Computed densities of states near the Fermi level for crystals of the NiAs type

Here are the densities of states near the Fermi level of 7 crystals of the NiAs type, as obtained from WC calculations with SIESTA. The crystal structures were relaxed with PBEsol beforehand, and these calculations use those geometries. Unlike the other columns, the mean atomic mass comes from the formula, not from the calculations.

```
crystal  DOS within 0.2 eV of the Fermi level (states/eV per atom)  mean atomic mass (u)
RhB                                                            0.1                    57
CoB                                                            0.2                    35
ZrN                                                            0.3                    53
PtB                                                            0.5                   103
CrSb                                                           0.5                    87
NiB                                                            0.6                    35
CoRh                                                           1.5                    81
```

Of all entries, CoRh has the highest density of states near the Fermi level (1.5 states/eV per atom), while the density of states near the Fermi level of RhB is lowest (0.1 states/eV per atom). For this set, knowing the density of states near the Fermi level tells you little about the mean atomic mass.